The table that follows gives calculated values of gap between filled and empty levels and maximum atomic spin moment for 7 point defects in crystals that contain zinc. All calculations were run in the unnamed code with HSE03. For the structures themselves, a prior relaxation with r2SCAN was used.

| crystal | crystal structure | defect | gap between filled and empty levels (eV) | max. spin moment of an atom (μB) |
|---|---|---|---|---|
| Zn2SiGeAs4 | I-4 | Fe-doped, cell of 32 atoms | 0.00 | 3.5 |
| ZnTe | zinc blende | Rh-doped, cell of 32 atoms | 0.98 | 1.6 |
| Zn2SiO4 | I-42d | Si vacancy, cell of 27 atoms | 2.39 | 0.8 |
| Zn3CdO4 | P3m1 | Cd vacancy (site 2 of 2), cell of 47 atoms | 0.00 | 0.5 |
| MgZn3Cd2O6 | Cm | Cd vacancy (site 2 of 2), cell of 35 atoms | 0.02 | 0.5 |
| CaZnC2O6 | R-3 | B-doped, cell of 40 atoms | 0.80 | 0.2 |
| Mg2ZnCdO4 | P4/mmm | F interstitial, cell of 33 atoms | 0.00 | 0.2 |

Averaged over the 3 crystals that contain cadmium, the maximum atomic spin moment is 0.4 μB, whereas the others average 1.5 μB. The maximum atomic spin moment gives little indication of the gap between filled and empty levels here.